Calculated maximum gap near the Fermi level, change in volume per atom and distance to the site's neighbours of point defects in crystals that contain silicon

For 12 point defects in crystals that contain silicon we calculated the maximum gap near the Fermi level, change in volume per atom and distance to the site's neighbours with PBE, using GPAW. The results are collected in the table below.

| crystal | crystal structure | defect | max. gap near the Fermi level (eV) | change in volume (%) | mean distance to neighbours (Å) |
|---|---|---|---|---|---|
| Si2GeO6 | C2 | 12.5% Al | 4.184 | 2.1 | 1.760 |
| SiGeO4 | C2 | 12.5% N | 1.788 | 0.0 | 1.714 |
| ZnSiH6 | Imma | F-doped, cell of 32 atoms | 1.529 | 1.1 | 1.726 |
| TiSi5C6 | P3m1 | Sb-doped, cell of 48 atoms | 1.253 | 0.9 | 2.089 |
| SiC | P6_3mc | 3.12% B | 1.158 | 0.7 | 1.956 |
| HfSiC2 | R3m | 7.14% P, +2.25% biaxial strain in the (0001) plane | 0.728 | 2.4 | 2.392 |
| Si4Ge | Cm | P-doped, cell of 30 atoms | 0.633 | -0.7 | 2.380 |
| SiGe | Imm2 | P-doped, −1.2% biaxial strain in the (110) plane, cell of 32 atoms | 0.456 | -0.1 | 2.359 |
| Si5Ge | P2/m | As-doped, cell of 24 atoms | 0.325 | -0.3 | 2.458 |
| Si7Ge | C2/m | 7.14% In | 0.306 | 3.6 | 2.575 |
| SiPbC2 | R3m | Bi-doped, −1% biaxial strain in the (0001) plane, cell of 28 atoms | 0.279 | 1.1 | 2.258 |
| Si5Ge2Sn | R3m | Sb-doped, cell of 32 atoms | 0.211 | -0.2 | 2.601 |

The largest distance to the site's neighbours in the table is that of Sb-doped Si5Ge2Sn (2.601 Å), and the smallest is that of SiGeO4 with 12.5% N (1.714 Å). Crystals with a larger maximum gap near the Fermi level generally have a smaller distance to the site's neighbours. HfSiC2 with 7.14% P and Bi-doped SiPbC2 depart from this pattern: with 0.728 eV against 0.279 eV, HfSiC2 with 7.14% P has the larger maximum gap near the Fermi level, yet its distance to the site's neighbours of 2.392 Å is larger than the 2.258 Å found for Bi-doped SiPbC2.